Mean nearest-neighbour distance, surface energy and density of states near the Fermi level of films with (110) faces

The table below lists the mean nearest-neighbour distance, surface energy and density of states near the Fermi level of 14 films with (110) faces, calculated with PBE in VASP 6.6.1.

| crystal | crystal structure | film | mean nearest-neighbour distance (Å) | surface energy (J/m²) | DOS within 0.2 eV of the Fermi level (states/eV per atom) |
|---|---|---|---|---|---|
| CoNiCu(110) | I4mm | 3.5 Å | 2.38 | 1.975 | 1.13 |
| Ta2VC3(110) | I4/mmm | 6.6 Å | 2.10 | 1.462 | 0.54 |
| HfTiCN(110) | P4/mmm | 8.9 Å | 2.14 | 1.433 | 0.24 |
| NiPdPt2(110) | Pmmm | 4.5 Å | 2.62 | 1.517 | 1.78 |
| HfReTe2S2(110) | Imm2 | 15.8 Å | 2.53 | 0.326 | 0.35 |
| ScN(110) | rock salt | 8.0 Å | 2.17 | 2.786 | 0.11 |
| ZnPt(110) | P4/mmm | 14.2 Å | 2.67 | 1.545 | 0.30 |
| Ti3Co2Mo(110) | Fmm2 | 8.6 Å | 2.43 | 2.312 | 1.29 |
| Hf6C5(110) | C2/m | 4.7 Å | 2.16 | 2.777 | 0.74 |
| HfTiN2(110) | P4/mmm | 6.6 Å | 2.14 | 1.316 | 0.43 |
| TiRu(110) | CsCl type | 6.5 Å | 2.62 | 2.581 | 0.76 |
| FeNi(110) | P4mm | 7.1 Å | 2.46 | 2.306 | 1.05 |
| CuW(110) | P4/mmm | 7.5 Å | 2.57 | 2.340 | 0.79 |
| VNiPd(110) | Imm2 | 6.5 Å | 2.50 | 1.909 | 1.02 |

Plotting the density of states near the Fermi level against the surface energy for these entries gives no recognizable trend. The surface energy is highest for ScN(110) and lowest for HfReTe2S2(110), at 2.786 J/m² and 0.326 J/m² respectively.